Using GFN1-xTB within tblite, we calculated the maximum shift of a host atom and outward shift of the neighbours of 12 germanium vacancies. The results are collected in the table.

```
crystal     crystal structure                                                                             defect  max. shift of a host atom (Å)  mean outward shift of neighbours (Å)
SiGe2Sn                  P3m1                               Ge vacancy (next to 1 Si and 3 Sn), cell of 31 atoms                          1.180                                 -0.74
Si3Ge2Sn                 Imm2                                        Ge vacancy (next to 4 Si), cell of 29 atoms                          2.395                                 -0.66
SiGeSn                   P3m1                                        Ge vacancy (next to 4 Sn), cell of 23 atoms                          0.775                                 -0.68
GeC                     P-6m2                                                       Ge vacancy, cell of 35 atoms                          0.229                                  0.23
SiGe3                    P3m1                                         Ge vacancy (site 9 of 9), cell of 35 atoms                          2.561                                 -0.65
Ge15Sn                   P3m1                                        Ge vacancy (site 1 of 15), cell of 47 atoms                          0.207                                 -0.17
Si4Ge2SnC3               P3m1                                         Ge vacancy (4-fold site), cell of 29 atoms                          0.531                                 -0.45
Ge                       R-3m              Ge vacancy, +1.6% biaxial strain in the (111) plane, cell of 31 atoms                          0.118                                 -0.02
SiGe                       Cm                                         Ge vacancy (site 1 of 5), cell of 29 atoms                          0.201                                 -0.08
SiGe7                    Pmm2  Ge vacancy (site 4 of 5), +3% biaxial strain in the (100) plane, cell of 31 atoms                          0.182                                  0.00
Si3Ge                    Cmcm              Ge vacancy, +2.4% biaxial strain in the (010) plane, cell of 31 atoms                          0.609                                 -0.42
Si5Ge8Sn3                  Cm                                         Ge vacancy (site 5 of 8), cell of 31 atoms                          1.995                                 -0.53
```

A larger outward shift of the neighbours is, for the most part, accompanied by a smaller maximum shift of a host atom. One departure from the trend concerns the Ge vacancy in SiGe3 and the Ge vacancy in SiGe2Sn: the outward shift of the neighbours of the Ge vacancy in SiGe3 is larger (-0.65 Å versus -0.74 Å), yet its maximum shift of a host atom (2.561 Å) is larger than that of the Ge vacancy in SiGe2Sn (1.180 Å). Among the crystals considered, the Ge vacancy in SiGe3 has the largest maximum shift of a host atom (2.561 Å), while the Ge vacancy in Ge has the smallest (0.118 Å). The 9 crystals that contain silicon have a mean maximum shift of a host atom of 1.159 Å, compared with 0.185 Å for the remaining entries.